## Point defects in crystals that contain silver and their calculated distance to the site's neighbours and change in volume per atom

The following table gives calculated values of distance to the site's neighbours and change in volume per atom for 10 point defects in crystals that contain silver. The calculations were carried out in Quantum ESPRESSO 7.5 at the PBE level.

```
crystal    crystal structure                                          defect  mean distance to neighbours (Å)  change in volume (%)
Ag2PdP2O7               C2/c                       F-doped, cell of 24 atoms                            1.850                   3.8
CsAgF3                I4/mcm                                         16.7% O                            2.012                   0.5
AgO                 P4_2/mmc  25% B, −0.8% biaxial strain in the (001) plane                            2.115                  -0.2
Ag2O                   Pn-3m                       F-doped, cell of 24 atoms                            2.260                   3.2
InAgSeO           I2_12_12_1                                          25% Hg                            2.359                  -0.2
Na3Ag2F5                Immm                                           20% O                            2.368                  -3.6
Sr2Zn5Ag5               P6mm                                        6.67% Pd                            2.761                  -0.7
NaLi2AgS2              P-4m2                      Cd-doped, cell of 24 atoms                            2.787                   3.8
Ag                       fcc                                        12.5% Au                            2.932                  -0.1
LiAg2                  P-3m1                      In-doped, cell of 27 atoms                            2.943                   1.4
```

The calculated distance to the site's neighbours reaches its largest value for In-doped LiAg2, namely 2.943 Å, and its smallest for F-doped Ag2PdP2O7, namely 1.850 Å. Across this table, the change in volume per atom and the distance to the site's neighbours show no clear relation to each other. For the 4 crystals that contain oxygen, the mean distance to the site's neighbours is 2.146 Å, and for all other crystals in the table it is 2.634 Å.